The table lists the volume per atom and density of 19 crystals of two elements. All values were calculated with CHGNet 0.3.0 in the chgnet package.

```
crystal     structure  volume per atom (Å³)  density (g/cm³)
RuSi2        fluorite                15.752             5.53
CoTe        NiAs type                17.523             8.84
HgO         rock salt                15.071            11.93
MoO2         P4_2/mnm                12.202             5.80
YIn3       Cu3Au type                25.160             7.15
VW               Cmmm                14.915            13.07
RuW7            Im-3m                15.984            18.02
CrAu4            I4/m                17.472            15.96
Zr4Al3         P6/mmm                19.839             5.33
Al2Te3           R-3c                27.973             5.19
Rb2Te    antifluorite                53.086             3.11
MgF2             Pbcn                11.172             3.09
NbPd3          I4/mmm                15.726            10.88
In3Pt2          P-3m1                20.956            11.64
FeCo3            R-3m                10.846             8.90
KAu2         P6_3/mmc                25.089             9.55
TaPd3          I4/mmm                15.611            13.30
ZrO2             Pbcn                13.043             5.23
ErP         rock salt                22.084             7.45
```

- The volume per atom ranges from 10.846 Å³ for FeCo3 to 53.086 Å³ for Rb2Te.
- In this table, volume per atom and density show no clear relation.
- Density depends only on the mean atomic mass and the volume per atom. It is their quotient. In u and Å³, the conversion factor to g/cm³ is 1.6605.